Comparing maximum atomic spin moment and band gap across crystals that contain manganese

The table below lists the maximum atomic spin moment and band gap of 10 crystals that contain manganese, all calculated with PBEsol+U in VASP. Before these calculations, the crystal structures had been relaxed with PBEsol.

| crystal | max. spin moment of an atom (μB) | band gap (eV) |
|---|---|---|
| MnTl4SnF12 (R-3m) | 3.0 | 2.4 |
| MnGa2S4 (I-4) | 4.5 | 1.9 |
| TiMnO3 (Imma) | 4.6 | 1.8 |
| MnZnTe2 (Cm) | 4.5 | 1.6 |
| Ca2TiMnO6 (Fm-3m) | 2.9 | 1.5 |
| SmMn2Si2 (I4/mmm) | 5.5 | 0.0 |
| MnCrN2F2 (Cmmm) | 3.7 | 0.0 |
| MnCrN2F2 (Cmm2) | 4.0 | 0.0 |
| MnNF (Cmmm) | 3.8 | 0.0 |
| Nd2MnO4 (I4/mmm) | 3.0 | 0.0 |

For these crystals, the band gap does not follow the maximum atomic spin moment in any obvious way. On average, the band gap is 0.0 eV for the 3 crystals that contain nitrogen and 1.3 eV for the rest.